Calculated values (PBE+SOC, SIESTA) of the density, volume per atom, lattice parameter c and minimum direct gap are listed for 6 crystals with the wurtzite structure.

\begin{tabular}{lrrrr}
\hline
crystal & density (g/cm³) & volume per atom (Å³) & c (Å) & minimum direct gap (eV) \\
\hline
CdTe & 5.557 & 35.86 & 7.5983 & 0.5 \\
ZnO & 5.495 & 12.30 & 5.2604 & 1.0 \\
ZnTe & 5.453 & 29.38 & 7.1140 & 1.1 \\
GaP & 3.936 & 21.24 & 6.4377 & 1.3 \\
BeTe & 5.037 & 22.52 & 6.5629 & 3.1 \\
LiI & 3.218 & 34.54 & 7.4886 & 4.2 \\
\hline
\end{tabular}

The density tends to be lower where the minimum direct gap is larger. An exception: the minimum direct gap of BeTe is larger than that of GaP (3.1 eV against 1.3 eV), but its density is higher (5.037 g/cm³ against 3.936 g/cm³). Mean density: 5.349 g/cm³ for the 3 crystals that contain tellurium, 4.216 g/cm³ for the rest. Range of the density: from 3.218 g/cm³ for LiI to 5.557 g/cm³ for CdTe.